The data set contains 8 point defects in crystals that contain germanium. For each, the gap between filled and empty levels, maximum atomic spin moment and distance to the site's neighbours were calculated with r2SCAN+rVV10, using the unnamed code.

| crystal | crystal structure | defect | gap between filled and empty levels (eV) | max. spin moment of an atom (μB) | mean distance to neighbours (Å) |
|---|---|---|---|---|---|
| GeSe | Pnma | Mn-doped, cell of 32 atoms | 1.04 | 4.416 | 2.561 |
| CdGeP2 | I-42d | Ti-doped, cell of 32 atoms | 0.66 | 1.239 | 2.469 |
| Si2Ge3SnN8 | Pm | C-doped, cell of 28 atoms | 1.05 | 0.436 | 1.889 |
| Sc2Ge2O7 | C2/m | P-doped, cell of 33 atoms | 1.24 | 0.387 | 2.140 |
| GeSe2 | I-42d | Bi-doped, cell of 48 atoms | 0.74 | 0.333 | 2.718 |
| La2MgGeO6 | R-3 | Sb-doped, cell of 70 atoms | 0.51 | 0.217 | 2.067 |
| GeO2 | P4_12_12 | Ag-doped, cell of 24 atoms | 0.00 | 0.204 | 1.954 |
| SiGe | zinc blende | Na-doped, cell of 54 atoms | 0.00 | 0.151 | 2.760 |

In general, a larger gap between filled and empty levels is accompanied by a larger maximum atomic spin moment, with some exceptions. The tendency does not hold for P-doped Sc2Ge2O7 and Mn-doped GeSe. Although the gap between filled and empty levels of P-doped Sc2Ge2O7 is larger (1.24 eV compared with 1.04 eV), its maximum atomic spin moment, 0.387 μB, is smaller than that of Mn-doped GeSe, 4.416 μB. Mn-doped GeSe and C-doped Si2Ge3SnN8 have nearly the same gap between filled and empty levels (1.04 eV and 1.05 eV) but clearly different values of the maximum atomic spin moment (4.416 μB and 0.436 μB).